The table lists the band gaps of 9 crystals that contain molybdenum, as calculated with TASK in VASP 6.6.1. The calculations were done on structures that had previously been relaxed with r2SCAN+D3(BJ). Unlike the other columns, the mean atomic mass follows directly from the formula.

| crystal | band gap (eV) | mean atomic mass (u) |
|---|---|---|
| ZrMo2O8 (C2/m) | 3.78 | 37 |
| MoS2 (P6_3/mmc) | 1.14 | 53 |
| WMo3S8 (Imm2) | 1.10 | 61 |
| TaMoS4 (P-6m2) | 0.00 | 68 |
| TaMoS4 (P-3m1) | 0.00 | 68 |
| NbW2MoS8 (Pmm2) | 0.00 | 68 |
| WMoS4 (Cm) | 1.14 | 68 |
| WMo3Se4S4 (Cm) | 1.16 | 76 |
| WMo3Se8 (Imm2) | 1.20 | 92 |

No clear relation between band gap and mean atomic mass is seen in this table. The band gap of MoS2, 1.14 eV, is close to that of WMo3Se4S4, 1.16 eV. The mean atomic mass, however, is 53 u for MoS2 and 76 u for WMo3Se4S4.